Crystals of space group Fmm2 that contain sulfur: calculated lattice parameter b and lattice parameter c

For 6 crystals of space group Fmm2 that contain sulfur, the lattice parameter b and lattice parameter c were calculated with LDA using SIESTA, and the results are collected in the following table.

| crystal | b (Å) | c (Å) |
|---|---|---|
| ZnCu2SnSe2S2 | 7.8208 | 11.0543 |
| ZnCu2PbSe2S2 | 7.9113 | 11.0778 |
| Li2ZnGeSe2S2 | 7.7175 | 11.3353 |
| Pb2Se3S | 8.8948 | 8.9194 |
| Zn2AlAgSe2S2 | 7.9400 | 10.8931 |
| ZnAg2GeSe2S2 | 7.8890 | 11.9688 |

- At 11.9688 Å, the lattice parameter c of ZnAg2GeSe2S2 is largest among these crystals, and at 8.9194 Å, that of Pb2Se3S is smallest.
- On the whole, the lattice parameter c runs against the lattice parameter b, with crystals of larger lattice parameter b mostly showing a smaller lattice parameter c.
- Comparing ZnCu2PbSe2S2 with ZnCu2SnSe2S2 shows a departure from the tendency: ZnCu2PbSe2S2 has the larger lattice parameter b (7.9113 Å versus 7.8208 Å) but the larger lattice parameter c (11.0778 Å versus 11.0543 Å).